What follows is a table of minimum direct gap and density for 12 crystals of space group C2/m, computed with LDA in CP2K 2026.2.

| crystal | minimum direct gap (eV) | density (g/cm³) |
|---|---|---|
| Y2ScInN4 | 1.3 | 6.40 |
| Y5InN6 | 1.2 | 6.49 |
| MgZn2O3 | 1.8 | 5.97 |
| Sc2AlGaN4 | 1.6 | 5.15 |
| Mg6ZnCdSe8 | 0.4 | 4.92 |
| ScInCu2O4 | 1.2 | 5.66 |
| Mg2Sn3O8 | 2.5 | 5.59 |
| Al4GeO8 | 4.2 | 4.09 |
| Si4Sn | 0.5 | 3.51 |
| Si5Ge | 0.6 | 2.97 |
| In4GeO8 | 1.2 | 6.53 |
| Ga4GeO8 | 2.3 | 5.71 |

Knowing the density of a crystal here tells you little about its minimum direct gap. Among the 6 crystals that contain oxygen, the minimum direct gap averages 2.2 eV, while the other crystals average 0.9 eV.

The minimum direct gap is largest for Al4GeO8 (4.2 eV) and smallest for Mg6ZnCdSe8 (0.4 eV). Look at Al4GeO8 4.2 eV, Ga4GeO8 2.3 eV, In4GeO8 1.2 eV, where just one element goes down the periodic table within its group. The minimum direct gap decreases throughout.